The table lists 7 films that contain germanium with their mean nearest-neighbour distance, work function and surface energy. All values were calculated with r2SCAN in VASP 6.6.1.

| crystal | crystal structure | film | mean nearest-neighbour distance (Å) | work function (eV) | surface energy (J/m²) |
|---|---|---|---|---|---|
| TiGe2(001) | Fddd | 10.9 Å | 2.6193 | 4.162 | 1.651 |
| HfTiSi3Ge(100) | C2 | 8.6 Å | 2.5239 | 4.130 | 1.649 |
| PtIrGe2(100) | Pmn2_1 | 5.5 Å | 2.4434 | 4.782 | 1.611 |
| PdIrGe2(010) | Pmc2_1 | 6.2 Å | 2.4486 | 4.388 | 1.610 |
| Cu3Ge(100) | Pmmn | 4.2 Å | 2.5583 | 4.766 | 1.070 |
| NiIrSiGe(110) | Pmm2 | 9.1 Å | 2.3745 | 4.861 | 1.006 |
| SrPd2Ge2(100) | I4/mmm | 4.4 Å | 2.5810 | 3.660 | 0.961 |

An inverse trend is visible. Crystals with a larger work function mostly show a smaller mean nearest-neighbour distance. TiGe2(001) is an exception. Its work function is larger than that of HfTiSi3Ge(100) (4.162 eV against 4.130 eV). Yet its mean nearest-neighbour distance, 2.6193 Å, is larger than that of HfTiSi3Ge(100), 2.5239 Å. Among these crystals, the work function of NiIrSiGe(110) is largest, namely 4.861 eV. That of SrPd2Ge2(100) is smallest, namely 3.660 eV. Consider the 3 crystals that contain iridium. Their mean work function is 4.677 eV. The remaining crystals average 4.179 eV.